The table lists the maximum zone-centre phonon frequency without LO shift, density, shear modulus and elastic constant C11 of 12 crystals of space group P4/nmm, which we calculate with PET-OMat-S in UPET.

```
crystal  max. phonon at Γ, no LO shift (cm⁻¹)  density (g/cm³)  shear modulus (GPa)  C11 (GPa)
LaMgBN                                 1082.7            4.920                   46     139.95
LaHS                                    965.1            5.292                   43     157.26
RuWN                                    680.6           14.206                  139     628.75
LiBeAs                                  552.6            3.474                   41     158.93
HfNbN                                   524.5           11.092                  100     327.03
LiBeSb                                  473.9            4.243                   18      93.22
LiBeBi                                  437.4            6.543                   16      77.69
TiTaCu                                  244.7           10.286                   46     173.97
CoAg                                    243.2            9.598                   39     169.82
YMgBiSb                                 229.1            6.807                   22      74.03
MnInGe                                  227.7            7.535                   41      91.05
ThPb2                                   110.0           11.360                   17      89.03
```

The shear modulus mostly increases along with the elastic constant C11: a higher elastic constant C11 usually comes with a higher shear modulus. Compared with LaMgBN, CoAg has a higher elastic constant C11 (169.82 GPa against 139.95 GPa) but a lower shear modulus (39 GPa against 46 GPa), contrary to the trend. The 3 crystals that contain nitrogen have a mean elastic constant C11 of 365.24 GPa, and the others one of 120.56 GPa. Moving one element down its group gives the series LiBeAs 158.93 GPa, LiBeSb 93.22 GPa, LiBeBi 77.69 GPa, and the elastic constant C11 drops at each step.